### Distance to the site's neighbours and maximum atomic spin moment for a set of point defects in crystals that contain oxygen

The table lists the distance to the site's neighbours and maximum atomic spin moment of 18 point defects in crystals that contain oxygen, calculated with r2SCAN+D3(BJ) in the unnamed plane-wave code.

| crystal | crystal structure | defect | mean distance to neighbours (Å) | max. spin moment of an atom (μB) |
|---|---|---|---|---|
| Ba3SrTa2O9 | P6_3/m | Cl-doped, cell of 30 atoms | 3.0389 | 0.180 |
| BaO | NiAs type | Rb-doped, cell of 36 atoms | 2.9015 | 0.067 |
| LiTaO3 | R3c | Se-doped, cell of 40 atoms | 2.5125 | 0.397 |
| TaBiO4 | P-1 | P-doped, cell of 24 atoms | 2.5117 | 0.532 |
| MgTa2O6 | Pmn2_1 | P-doped, cell of 36 atoms | 2.4512 | 0.365 |
| SnO2 | rutile | 3.12% As | 2.4071 | 0.471 |
| Sr2LaRuO6 | R-3 | Ca-doped, cell of 40 atoms | 2.2533 | 1.498 |
| MgO | rock salt | Pd-doped, cell of 54 atoms | 2.1983 | 1.306 |
| MgSnO2 | Cm | N-doped, cell of 32 atoms | 2.1551 | 0.194 |
| Mg3Nb6O11 | P-3m1 | Zr-doped, cell of 40 atoms | 2.1532 | 0.094 |
| Al2O3 | R-3c | Ag-doped, cell of 70 atoms | 2.0970 | 0.802 |
| ScTaO4 | P2/c | 12.5% Hf | 2.0777 | 0.180 |
| MgWO4 | P2/c | 25% Cu | 2.0737 | 0.724 |
| HgO | Pnma | Au-doped, cell of 32 atoms | 2.0357 | 0.369 |
| AlInO3 | P6_3/mmc | Mg-doped, cell of 30 atoms | 2.0253 | 0.140 |
| ZrO2 | P4_2/nmc | Re-doped, cell of 48 atoms | 1.9871 | 0.579 |
| SrTiO3 | I4/mcm | N-doped, cell of 40 atoms | 1.9542 | 0.555 |
| GeO2 | P3_121 | H-doped, cell of 27 atoms | 1.8098 | 0.116 |

Of all crystals in the table, Cl-doped Ba3SrTa2O9 has the largest distance to the site's neighbours, at 3.0389 Å. H-doped GeO2 has the smallest, at 1.8098 Å. A clear trend of the distance to the site's neighbours with the maximum atomic spin moment is not found for these crystals. Of the crystals in the table, 5 contain tantalum. Their mean distance to the site's neighbours is 2.5184 Å, while that of the others is 2.1578 Å.